In this section we look at 11 crystals of the Cu3Au type, whose density of states near the Fermi level and minimum optical phonon frequency were calculated with PBEsol in the unnamed plane-wave code and are given in the table below.

```
crystal  DOS within 0.2 eV of the Fermi level (states/eV per atom)  min. optical phonon at Γ (cm⁻¹)
TaW3                                                          1.37                               99
Th3Na                                                         1.51                               65
NbPt3                                                         1.34                              107
AlAg3                                                         0.29                               97
ZrIr3                                                         0.67                              142
Co3Rh                                                         1.37                              143
YSn3                                                          0.55                               75
TiIr3                                                         0.67                              134
Cu3Pd                                                         0.38                              153
Ga3Rh                                                         0.55                               26
HfIr3                                                         0.68                              135
```

Within this set of crystals, the density of states near the Fermi level and the minimum optical phonon frequency vary without any clear connection between them.